The table below lists the band gaps of 16 crystals that contain phosphorus, which I calculated with rSCAN in GPAW. The geometries come from an earlier relaxation with PBE. Mean atomic mass is fixed by the formula, so it is not a result of these calculations.

| crystal | structure | band gap (eV) | mean atomic mass (u) |
|---|---|---|---|
| Ga5AsP4 | I-4 | 1.81 | 54.74 |
| Al3As2P | P3m1 | 1.75 | 43.63 |
| Al5GaAs3P3 | P31m | 1.66 | 43.53 |
| Ga3AsP2 | P3m1 | 1.44 | 57.67 |
| Al3Ga2SbAs2P2 | Cm | 1.15 | 55.39 |
| Ga3In2As2P3 | Cm | 0.90 | 68.16 |
| Al3Ga2BP6 | P3m1 | 0.84 | 34.75 |
| Li5TiP3 | C2/c | 0.84 | 19.50 |
| Al3GaSb3P | Amm2 | 0.52 | 68.37 |
| Ca2PbP2 | P-4m2 | 0.35 | 69.86 |
| Ga2SbP | R-3m | 0.00 | 73.05 |
| CuRu2P2I2 | F-43m | 0.00 | 83.06 |
| Co2ReMoP2 | Pmn2_1 | 0.00 | 77.00 |
| Co2ReWP2 | Pmn2_1 | 0.00 | 91.64 |
| Ga3SbP2 | P3m1 | 0.00 | 65.48 |
| GaBSbP | Pmm2 | 0.00 | 58.32 |

Taking only the 6 crystals that contain arsenic, I get a mean band gap of 1.45 eV, compared with 0.26 eV for all other entries. The data show an inverse link between band gap and mean atomic mass, although some crystals may not follow it. An example against the trend: Ga5AsP4 has a larger band gap than Li5TiP3, 1.81 eV compared with 0.84 eV, and still a higher mean atomic mass, 54.74 u compared with 19.50 u.